The table lists 17 crystals of four elements. For each, it gives the electronic permittivity and mean nearest-neighbour distance. All values were calculated with PBEsol in VASP.

| crystal | electronic relative permittivity | mean nearest-neighbour distance (Å) |
|---|---|---|
| Si3Ge2SnN8 (C2) | 5.4 | 1.7719 |
| Na4WMoO8 (F-43m) | 2.9 | 1.9561 |
| Ca2MgP2O8 (R-3m) | 3.2 | 1.6883 |
| Tl2AgBiCl6 (Fm-3m) | 5.1 | 2.8274 |
| Ba2TiSnO6 (P4/mmm) | 5.5 | 2.1676 |
| TaAlPb2O6 (P4/mmm) | 6.7 | 2.0827 |
| ZnGaPS (R3m) | 8.2 | 2.3315 |
| LuYP2O8 (I-4m2) | 3.4 | 1.6693 |
| YScAl2O6 (Imm2) | 4.4 | 1.9345 |
| AgCNO (R3m) | 3.5 | 1.4864 |
| BaTi2SnO6 (P4/mmm) | 7.8 | 2.1235 |
| NaCuH2Se2 (C2) | 4.2 | 1.8610 |
| Sr2ZrGeO6 (Fm-3m) | 4.4 | 2.0931 |
| MgCd2C3N6 (C2/m) | 4.2 | 1.5020 |
| Ba2CaMoO6 (I4/m) | 4.9 | 2.1223 |
| K2TaAsO6 (Fm-3m) | 5.0 | 2.0475 |
| Ta2NbSbO10 (Pm) | 4.1 | 1.8767 |

The electronic permittivity and the mean nearest-neighbour distance tend to rise together. A higher electronic permittivity usually comes with a larger mean nearest-neighbour distance. Some crystals may not follow. An exception is MgCd2C3N6 compared with Na4WMoO8. Its electronic permittivity is higher: 4.2 versus 2.9. Its mean nearest-neighbour distance is smaller: 1.5020 Å versus 1.9561 Å. Averages help here. The 3 crystals that contain tin reach a mean electronic permittivity of 6.2. The rest give a mean of 4.6. The top value of the electronic permittivity belongs to ZnGaPS: 8.2. The bottom value belongs to Na4WMoO8: 2.9.